### Computed outward shift of the neighbours and maximum shift of a host atom of point defects in crystals that contain tin

For 14 point defects in crystals that contain tin, outward shift of the neighbours and maximum shift of a host atom were calculated with PBEsol in GPAW and are given in the table.

\begin{tabular}{lrrrr}
\hline
crystal & crystal structure & defect & mean outward shift of neighbours (Å) & max. shift of a host atom (Å) \\
\hline
SnPb2Se3 & P2/m & Se vacancy (site 4 of 4), cell of 23 atoms & -0.071 & 0.1 \\
Si6GeSn2C7 & P3m1 & C vacancy (site 7 of 7), cell of 47 atoms & -0.065 & 0.4 \\
Sn4Se3S5 & Cm & Se vacancy (site 2 of 3), cell of 23 atoms & 0.049 & 0.5 \\
Si2GeSn & P3m1 & Si vacancy (next to 1 Si and 3 Sn), cell of 35 atoms & -0.393 & 0.4 \\
Si7Ge7Sn2 & C2 & Ge vacancy (site 4 of 4), cell of 31 atoms & -0.428 & 1.2 \\
KSnP & P6\_3mc & P vacancy, cell of 23 atoms & 0.243 & 0.3 \\
CdCu2SnS4 & I-42m & Cu vacancy, cell of 31 atoms & -0.058 & 0.1 \\
SrSnP & P4/nmm & Sr vacancy, cell of 23 atoms & -0.003 & 0.0 \\
Cs2SnI5Br & I4mm & I vacancy (site 2 of 2), cell of 35 atoms & 0.240 & 0.2 \\
SiSnC2 & P3m1 & Sn-on-Si antisite (site 3 of 3), cell of 36 atoms & 0.200 & 0.2 \\
Sn3Se2S & P-3m1 & Sn-on-S antisite, cell of 24 atoms & 0.038 & 0.1 \\
Si14GeSn & P-42m & Ge-on-Si antisite (site 4 of 5), cell of 32 atoms & 0.037 & 0.0 \\
Si2Ge3Sn & Imm2 & Sn-on-Ge antisite (next to 2 Si and 2 Sn), cell of 30 atoms & 0.129 & 0.1 \\
SnSiO4 & Cmmm & Sn vacancy, +1\% biaxial strain in the (001) plane, cell of 23 atoms & 0.120 & 0.4 \\
\hline
\end{tabular}

- Across these crystals, the outward shift of the neighbours showed no clear dependence on the maximum shift of a host atom.
- Averaged over the 5 crystals that contain germanium, the outward shift of the neighbours was −0.144 Å. For the rest it was 0.084 Å.
- The largest outward shift of the neighbours was found for the P vacancy in KSnP, at 0.243 Å. The smallest outward shift of the neighbours was that of the Ge vacancy in Si7Ge7Sn2, at −0.428 Å.